Here we look at 6 crystals that contain sodium. Their volume per atom, density and c-axis lattice thermal conductivity at 300 K, as listed below, are results of calculations with PET-OMat-S+D3(BJ), performed in UPET 0.3.1. Unlike the other columns, the mean atomic mass does not come from the calculations but from the formula of each crystal.

| crystal | mean atomic mass (u) | volume per atom (Å³) | density (g/cm³) | c-axis lattice thermal conductivity at 300 K (W/(m K)) |
|---|---|---|---|---|
| NaPN2 (I-42d) | 20.49 | 10.680 | 3.187 | 12 |
| NaMgSb (P4/nmm) | 56.35 | 26.205 | 3.571 | 2 |
| NaBeP (P6_3/mmc) | 20.99 | 16.246 | 2.146 | 6 |
| NaNbS2 (P6_3/mmc) | 45.00 | 17.404 | 4.294 | 6 |
| NaBeAs (P6_3/mmc) | 35.64 | 17.925 | 3.302 | 3 |
| NaBeBi (P6_3/mmc) | 80.33 | 23.481 | 5.681 | 1 |

Of the crystals in the table, NaPN2 has the highest c-axis lattice thermal conductivity at 300 K, 12 W/(m K), and NaBeBi has the lowest, 1 W/(m K). In most cases, a crystal whose volume per atom is larger has a c-axis lattice thermal conductivity at 300 K that is lower. Not every crystal fits this picture. For NaMgSb the volume per atom is 26.205 Å³, which is larger than the 23.481 Å³ of NaBeBi, but for NaBeBi the c-axis lattice thermal conductivity at 300 K is 1 W/(m K), and that of NaMgSb, 2 W/(m K), is higher.